Density of states at the Fermi level and mean nearest-neighbour distance for a set of crystals of four elements

Calculated values of density of states at the Fermi level and mean nearest-neighbour distance are reported here for 13 crystals of four elements. All calculations used LDA as implemented in the unnamed code.

```
crystal             DOS at the Fermi level (states/eV per atom)  mean nearest-neighbour distance (Å)
TiVPb2O6 (Pmm2)                                             0.3                                 2.07
TiVPb2Se6 (Pmm2)                                            0.3                                 2.46
GaBiTeSe2 (R3m)                                             0.1                                 2.77
GaAsTeSe2 (R3m)                                             0.1                                 2.64
ScGaTeSe2 (R3m)                                             0.4                                 2.64
FeCoNiPt (Pmmm)                                             0.8                                 2.52
CoNiCuPt (Pmmm)                                             1.4                                 2.53
GaInTeSe2 (R3m)                                             0.3                                 2.69
Ti2Fe4SnC (P4/mmm)                                          0.2                                 2.39
TiVPb2S6 (Pmm2)                                             0.3                                 2.34
MnCoNiPt (Pmmm)                                             1.1                                 2.51
MnCoNiW (Fmmm)                                              1.4                                 2.41
NbPtSe2S2 (P2/m)                                            0.7                                 2.45
```

Separating the 4 crystals that contain cobalt from the others gives mean densities of states at the Fermi level of 1.2 states/eV per atom and 0.3 states/eV per atom, respectively. Sorting the entries by density of states at the Fermi level does not produce any clear trend in mean nearest-neighbour distance.

These calculations do not show whether all of these crystals can be made. Some of them exist only on paper.